# Notes on band gap and formation energy of crystals of space group Cm that contain selenium

I ran PBE calculations in Quantum ESPRESSO for 14 crystals of space group Cm that contain selenium and collected their band gap and formation energy in the table below. Unlike the other columns, the mean atomic mass follows directly from the formula.

| crystal | band gap (eV) | formation energy (eV/atom) | mean atomic mass (u) |
|---|---|---|---|
| Mg3Zn2Cd3Se3S5 | 1.55 | -0.922 | 58.63 |
| Zn5Cd3Se3S5 | 1.07 | -0.693 | 66.33 |
| Mg5MnTe4Se2 | 1.74 | -0.866 | 70.40 |
| Cu2AuAsSeS3 | 0.00 | -0.070 | 71.77 |
| Zn3TeSeS | 0.97 | -0.629 | 72.46 |
| Zn6CdHgSe8 | 0.40 | -0.607 | 83.57 |
| Zn5Te3Se2 | 0.87 | -0.542 | 86.76 |
| Ti2Tl2AsPSe10 | 0.85 | -0.538 | 87.51 |
| ZnCd4Te2Se2S | 0.36 | -0.544 | 96.02 |
| Ge2SnTe2Se | 0.26 | -0.188 | 99.69 |
| ZnCdSn2PbSe5 | 0.23 | -0.447 | 101.73 |
| ZnCdSnPb2Se5 | 0.39 | -0.470 | 110.58 |
| ZnCdPb3Se5 | 0.59 | -0.499 | 119.42 |
| Pt2Pb3SeS4 | 0.00 | -0.277 | 121.90 |

As a rule in this table, a higher formation energy goes together with a smaller band gap. I note ZnCdPb3Se5 against ZnCd4Te2Se2S as an exception: the formation energy is -0.499 eV/atom vs. -0.544 eV/atom, so the formation energy of ZnCdPb3Se5 is higher, while its band gap, 0.59 eV, is larger than the 0.36 eV I get for ZnCd4Te2Se2S. I see the same break in the pattern for Zn5Te3Se2 compared with Zn6CdHgSe8. Zn5Te3Se2 has a higher formation energy, -0.542 eV/atom to -0.607 eV/atom, while its band gap (0.87 eV) is larger than that of Zn6CdHgSe8 (0.40 eV). I split the table: the 4 crystals that contain lead average 0.30 eV in band gap, the remaining ones 0.81 eV.

I expect the band gaps here to be on the small side, as PBE usually gives smaller gaps than measurements do.